## Crystals of space group P4/nmm and their bulk modulus, mean nearest-neighbour distance, shear modulus and Poisson's ratio

We calculated bulk modulus, mean nearest-neighbour distance, shear modulus and Poisson's ratio for 9 crystals of space group P4/nmm with PET-OMat-S+D3(BJ), using UPET 0.3.1, and put the results in the table below.

```
crystal  bulk modulus (GPa)  mean nearest-neighbour distance (Å)  shear modulus (GPa)  Poisson's ratio
SrCaH4                 40.4                                2.406                 30.8             0.20
CaLiSb                 40.8                                2.906                 30.6             0.20
RbCdP                  29.3                                2.960                 17.1             0.26
TiBrCl                 54.8                                2.757                 36.6             0.23
CsMgSb                 20.7                                3.214                 12.2             0.25
LaClO                  76.3                                2.624                 35.2             0.30
CsCdP                  24.7                                2.996                 16.3             0.23
KCdP                   34.9                                2.923                 18.7             0.27
ZnSe                   29.3                                2.520                 20.9             0.21
```

Shear modulus and mean nearest-neighbour distance mostly pull in opposite directions in this table. One exception is TiBrCl against SrCaH4: TiBrCl has the higher shear modulus (36.6 GPa versus 30.8 GPa), but its mean nearest-neighbour distance is larger, 2.757 Å versus 2.406 Å.